# Computed volume per atom and density in crystals of space group C2 that contain selenium

For 7 crystals of space group C2 that contain selenium, the volume per atom and density were calculated with PET-OMAD-S in UPET 0.3.1, and the results are collected in the table. Unlike the other columns, the mean atomic mass is not calculated but taken from the formula of each crystal.

| crystal | volume per atom (Å³) | mean atomic mass (u) | density (g/cm³) |
|---|---|---|---|
| Cd2TeSe | 31.09 | 107.8 | 5.8 |
| TeSe | 27.81 | 103.3 | 6.2 |
| Zn2Cu4GeSnSe8 | 22.00 | 75.5 | 5.7 |
| Ti2GaSeS2 | 16.10 | 51.4 | 5.3 |
| Al2CdTe2Se2 | 28.50 | 82.8 | 4.8 |
| Al2Cu2TeSe3 | 22.61 | 68.2 | 5.0 |
| Cd2SeS | 26.38 | 84.0 | 5.3 |

On the whole, the mean atomic mass and the volume per atom rise together: where the mean atomic mass is higher, the volume per atom is mostly larger too. TeSe and Al2CdTe2Se2 go against this tendency. The mean atomic mass of TeSe is higher (103.3 u against 82.8 u), while its volume per atom is smaller: 27.81 Å³ against 28.50 Å³.

The largest volume per atom in the table belongs to Cd2TeSe (31.09 Å³), the smallest to Ti2GaSeS2 (16.10 Å³). Taking the 3 crystals that contain cadmium as a group, their mean volume per atom is 28.66 Å³. The remaining crystals average 22.13 Å³.